This table gives calculated values of the mean nearest-neighbour distance, formation energy and density for 15 crystals of space group P4/mmm, obtained with MACE-MPA-0 in MACE. The mean atomic mass follows from the formula of each crystal and therefore does not depend on the calculations.

| crystal | mean atomic mass (u) | mean nearest-neighbour distance (Å) | formation energy (eV/atom) | density (g/cm³) |
|---|---|---|---|---|
| Al2Pt9Ge | 156.86 | 2.76 | -0.56 | 17.1 |
| PdPt | 150.75 | 2.78 | -0.03 | 16.2 |
| Ge3PbTeSe3 | 98.70 | 2.95 | -0.17 | 6.3 |
| PbSnS2 | 97.51 | 2.97 | -0.47 | 6.2 |
| ZnPd5Se | 96.64 | 2.62 | -0.31 | 10.0 |
| CuRu | 82.31 | 2.59 | 0.38 | 10.5 |
| MgHf2IN3 | 78.60 | 2.28 | -1.31 | 8.4 |
| Hf3GeO8 | 61.34 | 2.17 | -3.01 | 9.7 |
| Zr2ZnPbO6 | 55.10 | 2.25 | -2.25 | 6.3 |
| Mg5ZnSe6 | 55.06 | 2.73 | -1.11 | 4.4 |
| Zr2AuAsO6 | 55.03 | 2.21 | -1.83 | 6.7 |
| La2Ti2SeO5 | 53.25 | 2.21 | -2.89 | 6.0 |
| BaCaGe2O6 | 41.87 | 2.08 | -2.26 | 5.9 |
| Ca3GaN3 | 33.14 | 2.11 | -0.74 | 3.3 |
| Ca3AlN3 | 27.03 | 2.12 | -0.83 | 2.7 |

CuRu has the highest formation energy in the table (0.38 eV/atom). The lowest formation energy is found for Hf3GeO8 (-3.01 eV/atom). Crystals with a higher formation energy tend to have a larger mean nearest-neighbour distance. Compare Ca3GaN3 (formation energy -0.74 eV/atom, mean nearest-neighbour distance 2.11 Å) with Zr2ZnPbO6 (formation energy -2.25 eV/atom, mean nearest-neighbour distance 2.25 Å). The formation energy is higher for Ca3GaN3, but the mean nearest-neighbour distance is smaller, contrary to the tendency. The 5 crystals that contain oxygen have a mean formation energy of -2.45 eV/atom. For the others the mean is -0.52 eV/atom.